## Overview of density and volume per atom in crystals that contain cadmium

This table collects calculated density and volume per atom for 8 crystals that contain cadmium. The calculations used SG4 and were carried out in VASP. Mean atomic masses are taken from the chemical formulas, not from the calculations.

| crystal | structure | density (g/cm³) | mean atomic mass (u) | volume per atom (Å³) |
|---|---|---|---|---|
| Cd2GeSnP4 | I-4 | 4.779 | 67.51 | 23.46 |
| MgCdTe2 | P-3m1 | 6.158 | 97.98 | 26.42 |
| CdPbAsP | P-4 | 6.347 | 106.38 | 27.83 |
| Cd2GeSnP4 | P1 | 4.756 | 67.51 | 23.57 |
| CdCu2SnTe4 | I-42m | 6.133 | 108.58 | 29.40 |
| CdCu4HgSi2O8 | Pm | 6.607 | 46.96 | 11.80 |
| Cd2GeSnP4 | Fmm2 | 4.781 | 67.51 | 23.45 |
| CdHgSeS | Pmm2 | 6.557 | 106.01 | 26.84 |

CdCu2SnTe4 shows the largest volume per atom in the table (29.40 Å³). The smallest volume per atom belongs to CdCu4HgSi2O8 (11.80 Å³). There is a positive tendency: where the volume per atom is larger, the mean atomic mass is usually higher.